### Calculated formation energy, minimum optical phonon frequency and maximum zone-centre phonon frequency without LO shift for crystals of space group Cmmm that contain selenium

The table below lists the formation energy, minimum optical phonon frequency and maximum zone-centre phonon frequency without LO shift of 9 crystals of space group Cmmm that contain selenium. All values were calculated with PBEsol in the unnamed code.

```
crystal   formation energy (eV/atom)  min. optical phonon at Γ (cm⁻¹)  max. phonon at Γ, no LO shift (cm⁻¹)
GaIn3Se4                     −0.4226                            49.16                                146.48
TaSbSe4                      −0.2949                           −88.54                                228.73
TaBiSe4                      −0.3268                           −79.72                                233.02
TaInSe4                      −0.4374                           −45.60                                239.06
W2MoSe9                       0.1776                           −98.14                                263.89
TaNb3Se8                     −0.6521                            12.75                                282.46
TiNbSe4                      −0.8367                            26.33                                328.29
TaVSe5                       −0.1528                          −111.35                                331.74
AlWSe4                       −0.3009                           −97.71                                351.75
```

The formation energy and the minimum optical phonon frequency tend to run in opposite directions here. Where the formation energy is higher, the minimum optical phonon frequency is mostly lower. One exception is GaIn3Se4. Its formation energy is higher than that of TaNb3Se8 (−0.4226 eV/atom against −0.6521 eV/atom), yet its minimum optical phonon frequency is higher (49.16 cm⁻¹ against 12.75 cm⁻¹). Of the crystals listed, W2MoSe9 has the highest formation energy, at 0.1776 eV/atom, and TiNbSe4 has the lowest formation energy, at −0.8367 eV/atom. When checking the phonon frequencies below, look first for negative entries. Each of them marks an imaginary frequency, which means the structure is not stable in the form listed.